Crystals of space group Fm-3m that contain bromine: effective electron mass and volume per atom

The effective electron mass and volume per atom given here for 7 crystals of space group Fm-3m that contain bromine are computed values. They come from r2SCAN calculations carried out with GPAW.

| crystal | electron mass (mₑ) | volume per atom (Å³) |
|---|---|---|
| Cs2SnPbBr6 | 0.18 | 40.646 |
| Rb2SnBr6 | 0.37 | 34.510 |
| CsTlBr3 | 0.23 | 39.863 |
| Na3YBr6 | 0.44 | 34.656 |
| K2SnBr6 | 0.34 | 33.351 |
| Rb2TeBr6 | 0.41 | 35.578 |
| Ag2SnBr6 | 0.48 | 29.943 |

Of all crystals listed, Cs2SnPbBr6 has the largest volume per atom (40.646 Å³). Ag2SnBr6 has the smallest volume per atom (29.943 Å³). The effective electron mass generally decreases with increasing volume per atom. This holds for most, though not necessarily all, of the crystals. An example against the trend is Na3YBr6. Its volume per atom of 34.656 Å³ exceeds the 33.351 Å³ of K2SnBr6. Its effective electron mass of 0.44 mₑ is nonetheless larger than that of K2SnBr6, which is 0.34 mₑ.